For each of 10 crystals of three elements, the table shows the shear modulus, density, static permittivity and formation energy. These figures were computed with PBEsol, using VASP 6.6.1.

| crystal | structure | shear modulus (GPa) | density (g/cm³) | static relative permittivity | formation energy (eV/atom) |
|---|---|---|---|---|---|
| SiSnC2 | R3m | 117.06 | 5.434 | 12 | 0.39 |
| SiSnC2 | P-4m2 | 122.18 | 5.505 | 12 | 0.34 |
| KIrS2 | P-3m1 | 41.58 | 6.138 | 11 | −0.75 |
| NaLi3Te2 | Pn-3m | 13.57 | 3.292 | 10 | −0.95 |
| Mg3HgSe4 | P-43m | 14.66 | 4.564 | 10 | −0.95 |
| Ti2CN4 | P-3m1 | 27.56 | 3.757 | 30 | −0.97 |
| Ca2SbI | R-3m | 15.86 | 4.083 | 14 | −1.34 |
| CaMg3Se4 | Pm-3m | 40.08 | 4.106 | 20 | −1.41 |
| Cs3RbBr4 | Im-3m | 9.57 | 4.464 | 9 | −1.87 |
| SrAs2O6 | P-31m | 61.72 | 4.894 | 10 | −1.90 |

The shear modulus ranges from 9.57 GPa for Cs3RbBr4 to 122.18 GPa for SiSnC2 (P-4m2). Where the shear modulus is higher, the density is mostly higher too. Ti2CN4 and Cs3RbBr4 go against this. Although Ti2CN4 has the higher shear modulus of the two (27.56 GPa and 9.57 GPa), its density of 3.757 g/cm³ is lower than the 4.464 g/cm³ of Cs3RbBr4. The tendency also fails for SiSnC2 (R3m) and KIrS2. With 117.06 GPa against 41.58 GPa, SiSnC2 (R3m) has the higher shear modulus, but its density is lower: 5.434 g/cm³ compared with 6.138 g/cm³ for KIrS2. The 3 crystals that contain carbon have a mean shear modulus of 88.93 GPa. For the others, the mean is 28.15 GPa.